# Crystals of space group P6_3/mmc: calculated volume per atom and c/a ratio

For 9 crystals of space group P6_3/mmc I computed the volume per atom and c/a ratio with PBEsol. The calculations were carried out in the unnamed plane-wave code, and the table summarizes the results. Unlike the other columns, the mean atomic mass is not a result of the calculations but is fixed by the formula.

```
crystal,volume per atom (Å³),mean atomic mass (u),c/a
Ti2AlC,13.6,33.7,4.49
Ti3Al,16.1,42.6,0.81
Ti2GaC,13.3,44.4,4.37
Ti2InC,14.7,55.6,4.52
Fe3Ge,11.5,60.0,0.82
Mn2Ge,12.1,60.8,1.21
MnCoGe,11.7,62.2,1.25
La,34.0,138.9,3.20
TiPt3,14.8,158.3,1.63
```

The c/a ratios and volumes per atom in the table do not vary together in any evident manner. The volume per atom ranges from 11.5 Å³ for Fe3Ge to 34.0 Å³ for La.